The minimum direct gap and mean nearest-neighbour distance of crystals that contain germanium as calculated

Calculations with PBE in GPAW supply the minimum direct gap and mean nearest-neighbour distance of 13 crystals that contain germanium, and the table collects the results.

| crystal | minimum direct gap (eV) | mean nearest-neighbour distance (Å) |
|---|---|---|
| In2SiGeO7 (Pm) | 1.8 | 1.774 |
| ZrSi4GeN8 (I-4) | 2.3 | 1.782 |
| TiGeO4 (P-4m2) | 1.9 | 1.865 |
| Ge3SnO8 (Immm) | 0.9 | 1.923 |
| ZnIn2GeO6 (R-3) | 1.2 | 1.991 |
| ScTaGe2O6 (Fm-3m) | 1.6 | 2.159 |
| Si5Ge (Imm2) | 1.1 | 2.377 |
| Si3Ge (P-3m1) | 0.6 | 2.387 |
| Si5GeSn2 (Cmm2) | 0.3 | 2.465 |
| Ge5Te4S (Cm) | 0.7 | 2.739 |
| Sc2Ge3Te3Se3 (C2/m) | 0.6 | 2.783 |
| RbGeIBr2 (P4/mmm) | 0.4 | 3.052 |
| Sr2Ge (Pnma) | 0.4 | 3.230 |

The two ends of the table in mean nearest-neighbour distance are Sr2Ge, with 3.230 Å, and In2SiGeO7, with 1.774 Å, the former having the largest mean nearest-neighbour distance and the latter the smallest mean nearest-neighbour distance. Crystals with a larger minimum direct gap tend to have a smaller mean nearest-neighbour distance, although this is a tendency rather than a strict rule.

A counterexample is provided by ScTaGe2O6, whose minimum direct gap of 1.6 eV is larger than the 0.9 eV of Ge3SnO8, while its mean nearest-neighbour distance (2.159 Å) is nevertheless larger than the 1.923 Å of Ge3SnO8. The same reversal appears when Sc2Ge3Te3Se3 is compared with Si5GeSn2. The minimum direct gap of Sc2Ge3Te3Se3, 0.6 eV, is larger than that of Si5GeSn2, 0.3 eV, whereas the mean nearest-neighbour distance of Sc2Ge3Te3Se3 is larger, at 2.783 Å against 2.465 Å.